Films with (11-20) faces: ionisation energy, electron affinity and band gap

For 13 films with (11-20) faces, the ionisation energy, electron affinity and band gap below were computed with HSE06@PBE using GPAW. Structures: relaxed with PBE before these calculations.

\begin{tabular}{lrrrrr}
\hline
crystal & crystal structure & film & ionisation energy (eV) & electron affinity (eV) & band gap (eV) \\
\hline
CdTe(11-20) & wurtzite & 9.3 Å & 5.9 & 3.66 & 2.21 \\
MgCdSeS(11-20) & R3m & 6.3 Å & 6.7 & 3.59 & 3.06 \\
AlInAsP(11-20) & R3m & 4.1 Å & 6.0 & 3.36 & 2.63 \\
ZnTe(11-20) & wurtzite & 6.5 Å & 6.0 & 3.22 & 2.77 \\
NaLiAl2S4(11-20) & P3m1 & 9.6 Å & 6.5 & 3.15 & 3.40 \\
Al2CS(11-20) & P3m1 & 3.5 Å & 5.8 & 3.12 & 2.70 \\
Al2CO(11-20) & P-6m2 & 10.4 Å & 5.9 & 2.56 & 3.32 \\
InAlN2(11-20) & P3m1 & 8.3 Å & 6.1 & 4.11 & 1.98 \\
BP(11-20) & wurtzite & 8.0 Å & 6.1 & 4.21 & 1.92 \\
ZnCd2Te3(11-20) & P3m1 & 9.1 Å & 5.8 & 3.64 & 2.12 \\
Li2HfF6(11-20) & P-31m & 5.0 Å & 10.3 & 1.14 & 9.20 \\
NaLaSeO(11-20) & R3m & 10.0 Å & 4.8 & 2.16 & 2.64 \\
Pb3TeSeS(11-20) & P3m1 & 8.9 Å & 5.2 & 3.44 & 1.73 \\
\hline
\end{tabular}

In most pairs of crystals, the one with the larger band gap has the smaller electron affinity. The trend fails for CdTe(11-20) against Pb3TeSeS(11-20). With the larger band gap (2.21 eV against 1.73 eV), CdTe(11-20) has the larger electron affinity (3.66 eV against 3.44 eV).